# A table of density of states near the Fermi level and surface energy for films that contain tin

Here we collect the density of states near the Fermi level and surface energy of 7 films that contain tin. Every value was calculated with PBEsol, using FLEUR.

```
crystal         crystal structure    film  DOS within 0.2 eV of the Fermi level (states/eV per atom)  surface energy (J/m²)
SnSb(001)               rock salt  15.2 Å                                                      0.518                  0.371
Ti2HgSn(110)                 Pmmm   7.3 Å                                                      1.329                  1.266
Ni3Sn2Sb2(110)               C2/m  11.4 Å                                                      0.478                  1.042
Fe3Sn(0001)              P6_3/mmc   4.3 Å                                                      1.115                  1.637
AuSn(10-10)             NiAs type   7.5 Å                                                      0.573                  0.722
Ni2AuSn(001)                 Cmcm   8.6 Å                                                      0.696                  1.274
InAg2Sn(010)               P2_1/m   7.4 Å                                                      0.405                  0.607
```

On the whole, crystals with a higher surface energy also have a higher density of states near the Fermi level, though not every pair follows this. Ni3Sn2Sb2(110) goes against this: its surface energy is higher than that of SnSb(001) (1.042 J/m² against 0.371 J/m²), yet its density of states near the Fermi level is lower (0.478 states/eV per atom against 0.518 states/eV per atom). The density of states near the Fermi level ranges from 0.405 states/eV per atom for InAg2Sn(010) up to 1.329 states/eV per atom for Ti2HgSn(110).